Calculated density of states near the Fermi level, density and volume per atom for crystals of two elements

The table below lists density of states near the Fermi level, density and volume per atom for 19 crystals of two elements. All values were calculated with r2SCAN in VASP 6.6.1.

```
crystal	structure	DOS within 0.2 eV of the Fermi level (states/eV per atom)	density (g/cm³)	volume per atom (Å³)
ErAl3	Cu3Au type	1.92	5.6	18.5
Li3Au	Cu3Au type	0.31	5.9	15.4
CuAg	C2/m	0.28	9.9	14.4
TaP	WC type	0.14	11.1	15.8
Pd7Sb	Fm-3m	1.15	11.6	15.6
AgAu5	R32	0.28	17.2	17.6
Ti3Mo4	C2/m	1.06	7.9	15.9
Ca2La	cubic Laves	2.46	2.7	44.2
AlAg	Pm	0.26	6.8	16.4
BaSi	Cmcm	0.25	4.3	31.9
CaRh2	cubic Laves	1.02	7.7	17.7
SiC	WC type	0.26	3.7	9.0
TaW7	Cmmm	0.37	18.8	16.2
Ge2Sn3	Cm	0.40	5.5	30.2
Pt3Te4	R-3m	0.31	10.6	24.4
Nb3Cu4	I4/mmm	0.64	8.6	14.6
Ag2Hg	P6/mmm	0.31	12.1	19.1
VZn3	Cu3Au type	0.46	7.6	13.6
Cr3Pt	P6_3/mmc	1.00	11.6	12.5
```

The density of states near the Fermi level ranges from 0.14 states/eV per atom for TaP to 2.46 states/eV per atom for Ca2La. In this set, the volume per atom doesn't follow the density of states near the Fermi level in any clear direction.